## Calculated band gaps of crystals that contain aluminium

The following table contains calculated values of band gaps for 11 crystals that contain aluminium. The calculations were carried out in Quantum ESPRESSO with LDA. For the relaxation of the crystal structures, which was done before these calculations, PBE had been used. No calculation is needed for the mean atomic mass, since it follows from the formula of each crystal.

| crystal | mean atomic mass (u) | band gap (eV) |
|---|---|---|
| Al2B3N5 (Cm) | 15.6 | 2.433 |
| Sc2AlN3 (Immm) | 26.5 | 0.421 |
| Al4GeC2 (R3m) | 29.2 | 0.000 |
| Al2GaInN4 (Ama2) | 36.8 | 1.834 |
| AlInO3 (R-3) | 38.0 | 2.330 |
| AlInO3 (R-3c) | 38.0 | 1.888 |
| LaAlO3 (R-3c) | 42.8 | 3.966 |
| TaAlO4 (C2/m) | 45.3 | 3.990 |
| Mn6AlSi (Pm-3) | 48.1 | 0.000 |
| AlGaIn6N8 (Pm) | 56.1 | 0.000 |
| Rb6AlTlO6 (Cm) | 60.0 | 1.233 |

In this table, band gap and mean atomic mass are not related in any clear way. For the 5 crystals that contain oxygen, the band gap averages 2.681 eV. The remaining crystals average 0.781 eV.

The band gaps obtained here with LDA are expected to be smaller than measured ones, as is usually the case.